The values in the table are not measured but calculated: mean nearest-neighbour distance, shear modulus and elastic constant C11 for 11 crystals that contain sulfur, obtained with PET-MAD-S 1.6 in UPET.

| crystal | mean nearest-neighbour distance (Å) | shear modulus (GPa) | C11 (GPa) |
|---|---|---|---|
| GeSnS2 (R-3m) | 2.7798 | 32.96 | 96.5 |
| Cd4PbS5 (I4/mmm) | 2.6894 | 32.85 | 106.2 |
| Zn5HgTe5S (P3m1) | 2.5906 | 22.09 | 76.3 |
| Sn4SeS7 (R3m) | 2.5905 | 27.74 | 86.5 |
| Zn6Te5S (P-4m2) | 2.5806 | 25.60 | 90.2 |
| Cd2SeS (P3m1) | 2.5736 | 15.19 | 76.2 |
| Mg2SeS (P3m1) | 2.4916 | 18.58 | 79.4 |
| ZnHgS2 (P6_3mc) | 2.3924 | 20.28 | 85.8 |
| CdCu3S4 (P3m1) | 2.2811 | 17.70 | 101.7 |
| In2CS (R3m) | 2.2767 | 31.58 | 142.2 |
| Zn3Be2SeS4 (I-4m2) | 2.2467 | 43.81 | 145.8 |

- Looking down the shear modulus column, the largest value belongs to Zn3Be2SeS4 (43.81 GPa) and the smallest to Cd2SeS (15.19 GPa).
- As a rule, the shear modulus and the elastic constant C11 rise together here, although the rule need not hold for every pair.
- Not every pair follows this. Although Zn5HgTe5S has a higher shear modulus than CdCu3S4 (22.09 GPa against 17.70 GPa), its elastic constant C11 is lower (76.3 GPa against 101.7 GPa).
- Another exception is found when we compare GeSnS2 with In2CS. The shear modulus of GeSnS2 is higher, 32.96 GPa against 31.58 GPa, but its elastic constant C11 is lower: 96.5 GPa for GeSnS2 and 142.2 GPa for In2CS.